Here we give calculated mean nearest-neighbour distance, effective hole mass, Debye temperature and minimum direct gap for 8 crystals that contain aluminium. All values come from PBEsol runs in the unnamed code. As with all such calculations, it remains open whether all of these crystals can be made. Several exist only on paper.

\begin{tabular}{lrrrr}
\hline
crystal & mean nearest-neighbour distance (Å) & hole mass (mₑ) & elastic Debye temperature (K) & minimum direct gap (eV) \\
\hline
AlGa5As3P3 (Cm) & 2.382 & 0.171 & 384.7 & 1.04 \\
AlIn3N4 (Pm) & 2.020 & 0.170 & 441.7 & 0.37 \\
Al2AsP (P-4m2) & 2.399 & 0.290 & 442.9 & 1.32 \\
LaYAl2O6 (P-3m1) & 1.943 & 1.710 & 512.1 & 3.69 \\
Sc2AlIn2N5 (C2/m) & 2.172 & 0.714 & 665.0 & 1.60 \\
Al3As2P (Cmc2\_1) & 2.398 & 0.338 & 412.5 & 1.91 \\
Al3CuP2S2 (P-4m2) & 2.312 & 0.647 & 456.4 & 1.21 \\
AlP (zinc blende) & 2.369 & 0.343 & 534.2 & 3.15 \\
\hline
\end{tabular}

On the whole, entries whose Debye temperature is higher also show a larger effective hole mass. Despite a Debye temperature of 441.7 K, higher than the 384.7 K of AlGa5As3P3, AlIn3N4 has an effective hole mass of 0.170 mₑ, which is smaller than the 0.171 mₑ of AlGa5As3P3.

Of all entries, LaYAl2O6 has the largest effective hole mass, at 1.710 mₑ, and AlIn3N4 the smallest, at 0.170 mₑ. For the 5 crystals that contain phosphorus, the mean effective hole mass is 0.358 mₑ, compared with 0.865 mₑ for all other entries.